# Results for crystals of space group I-4m2 that contain oxygen: net spin moments per atom

The following table gives the net spin moments per atom of 8 crystals of space group I-4m2 that contain oxygen, as calculated in VASP 6.6.1 with PBEsol. The calculations were performed on crystal structures previously relaxed with PBE. Unlike the other columns, the mean atomic mass comes from the formula alone, not from the calculations.

\begin{tabular}{lrr}
\hline
crystal & mean atomic mass (u) & net moment per atom (μB) \\
\hline
TiVO4 & 27.13 & 0.16 \\
TiTaO4 & 48.80 & 0.13 \\
TiNbO4 & 34.13 & 0.11 \\
Hf2TiNbO8 & 52.15 & 0.03 \\
FeSbO4 & 40.27 & 0.00 \\
TaFeO4 & 50.13 & 0.00 \\
VFeO4 & 28.46 & 0.00 \\
NbFeO4 & 35.46 & 0.00 \\
\hline
\end{tabular}

The series TiVO4 0.16 μB, TiNbO4 0.11 μB, TiTaO4 0.13 μB differs only in one element, taken further down the same group each time. The net spin moment per atom does not follow one direction throughout. No consistent pattern links the mean atomic mass to the net spin moment per atom here. Splitting the table by whether the crystals contain titanium gives 4 crystals with a mean net spin moment per atom of 0.11 μB, and a mean of 0.00 μB for the rest.